Listed here are 10 crystals of three elements together with their effective hole mass and band gap. The values were computed with GLLB-SC in GPAW 26.7.0. Before these calculations, the structures were relaxed with rev-vdW-DF2, which is not the method used here.

```json
[
  {"crystal": "PdBrCl", "structure": "Cc", "hole mass (mₑ)": 1.91, "band gap (eV)": 1.50},
  {"crystal": "Mo4Te5S3", "structure": "Pm", "hole mass (mₑ)": 1.73, "band gap (eV)": 0.86},
  {"crystal": "WTeS", "structure": "Cm", "hole mass (mₑ)": 1.11, "band gap (eV)": 1.44},
  {"crystal": "CdSnO2", "structure": "Aem2", "hole mass (mₑ)": 1.08, "band gap (eV)": 1.42},
  {"crystal": "SrGeS3", "structure": "R3m", "hole mass (mₑ)": 1.00, "band gap (eV)": 0.55},
  {"crystal": "ZrPtS4", "structure": "P-3m1", "hole mass (mₑ)": 0.90, "band gap (eV)": 1.02},
  {"crystal": "MgGeO2", "structure": "C2/m", "hole mass (mₑ)": 0.80, "band gap (eV)": 3.97},
  {"crystal": "Ca2SO", "structure": "P-4m2", "hole mass (mₑ)": 0.74, "band gap (eV)": 4.86},
  {"crystal": "W2Te3Se", "structure": "P-3m1", "hole mass (mₑ)": 0.64, "band gap (eV)": 0.70},
  {"crystal": "Ge8Se7S", "structure": "Cm", "hole mass (mₑ)": 0.45, "band gap (eV)": 1.39}
]
```

Of all entries, PdBrCl has the largest effective hole mass (1.91 mₑ) and Ge8Se7S the smallest (0.45 mₑ). The values of the band gap and of the effective hole mass appear unrelated in this table. Averaged over the 3 crystals that contain germanium, the effective hole mass is 0.75 mₑ, against 1.16 mₑ for the remaining crystals.